## Point defects in crystals that contain carbon, distance to the site's neighbours and change in volume per atom

The table below gives distance to the site's neighbours and change in volume per atom for 16 point defects in crystals that contain carbon, all calculated with MACE-MPA-0 using MACE 0.3.16.

| crystal | crystal structure | defect | mean distance to neighbours (Å) | change in volume (%) |
|---|---|---|---|---|
| Ti2CN | R-3m | 25% Zr | 2.27 | 7.55 |
| In2CO | R3m | P-doped, cell of 28 atoms | 2.49 | 2.75 |
| GeSn2C | Pmn2_1 | B-doped, cell of 32 atoms | 2.30 | 0.51 |
| Nb2AlC | P6_3/mmc | Hf-doped, cell of 32 atoms | 2.23 | 0.92 |
| Hf2Ti3CN4 | R-3m | 8.33% B | 2.26 | 1.27 |
| Ta3AlC2 | P6_3/mmc | W-doped, cell of 48 atoms | 2.21 | −0.23 |
| Ti4C3 | R-3m | Si-doped, cell of 28 atoms | 2.42 | 3.13 |
| NiCO3 | R-3c | 8.33% N | 1.31 | 1.99 |
| Zr3W3C5 | Cm | 16.7% Hf | 2.26 | −0.40 |
| Cr2AlC | P6_3/mmc | 6.25% V | 2.01 | 0.63 |
| Hf5C2N3 | C2/m | O-doped, cell of 30 atoms | 2.35 | 0.20 |
| Ti4AlCdC2 | P-6m2 | Fe-doped, cell of 32 atoms | 2.94 | −0.89 |
| HfC | rock salt | P-doped, cell of 32 atoms | 2.46 | 2.25 |
| Si4PbC5 | R3m | N-doped, cell of 30 atoms | 1.79 | −0.41 |
| Al2Mo3C | P4_132 | B-doped, cell of 24 atoms | 2.21 | 0.47 |
| Sc4C3 | I-43d | Y-doped, cell of 56 atoms | 2.38 | 0.83 |

In this set, distance to the site's neighbours and change in volume per atom do not seem to be related in any clear way. The largest distance to the site's neighbours in the table belongs to Fe-doped Ti4AlCdC2 (2.94 Å), the smallest to NiCO3 with 8.33% N (1.31 Å).